This table collects maximum gap near the Fermi level and maximum atomic spin moment for 10 point defects in crystals that contain nitrogen, each calculated with revPBE in SIESTA. Before these calculations, all structures had been relaxed with PBEsol.

| crystal | crystal structure | defect | max. gap near the Fermi level (eV) | max. spin moment of an atom (μB) |
|---|---|---|---|---|
| Si2N2O | Cmc2_1 | Cl-doped, cell of 30 atoms | 3.647 | 0.26 |
| Al5GaN6 | P31m | 16.7% C | 3.495 | 0.51 |
| Hf3N2O3 | Cmcm | Nb-doped, cell of 32 atoms | 2.589 | 0.70 |
| Si3N4 | P6_3/m | C-doped, cell of 28 atoms | 2.484 | 0.54 |
| ScInN2 | P3m1 | N vacancy (next to 1 In and 3 Sc), −1% biaxial strain in the (0001) plane, cell of 35 atoms | 1.572 | 0.15 |
| Si5GeN8 | I-4 | N vacancy (next to 1 Ge and 2 Si), cell of 27 atoms | 1.205 | 0.30 |
| SiGe2Sn3N8 | Pm | In-doped, cell of 28 atoms | 1.043 | 0.24 |
| GaAl3N4 | P3m1 | Fe-doped, cell of 32 atoms | 0.782 | 3.87 |
| V3Ga3N8 | Pm | H interstitial, cell of 29 atoms | 0.703 | 0.50 |
| Ge3Sn3N8 | R-3m | Ge vacancy (6-fold site), cell of 27 atoms | 0.224 | 0.54 |

- No clear trend links maximum atomic spin moment to maximum gap near the Fermi level in this set.
- Fe-doped GaAl3N4 and the N vacancy in ScInN2 mark the two ends of the range in maximum atomic spin moment, with 3.87 μB and 0.15 μB.
- The 3 crystals that contain gallium have a mean maximum atomic spin moment of 1.63 μB, the others one of 0.39 μB.